## Table of maximum atomic spin moments for crystals that contain fluorine

The following 13 crystals that contain fluorine are shown with maximum atomic spin moments. The calculations used r2SCAN and were run in VASP. The geometries come from an earlier relaxation with PBE+U. The mean atomic mass was not calculated with the other values. It is taken from the formula.

```
crystal,max. spin moment of an atom (μB),mean atomic mass (u)
CaZnNiF6 (P-31c),1.77,31
NiP2F12 (I-42d),1.82,23
Cs3V2F9 (P6_3/mmc),1.84,48
VAl2F9 (Cmcm),1.84,23
Sr4Co3F14 (P-62m),2.74,38
CoSnF4 (P2_12_12_1),2.77,42
Li6CrCuF12 (R-3),2.83,19
RbCo2F6 (Imma),3.12,35
Cs2RbCo2F9 (P6_3/mmc),3.19,46
RbMnCoF6 (C2/m),3.81,35
FeCoCuF6 (P321),3.84,32
Na2TiMnF8 (I-4),4.57,25
BaMnInF7 (C2/c),4.60,44
```

No clear link between mean atomic mass and maximum atomic spin moment appears in these data. Of these crystals, BaMnInF7 has the largest maximum atomic spin moment, at 4.60 μB. CaZnNiF6 has the smallest maximum atomic spin moment, at 1.77 μB.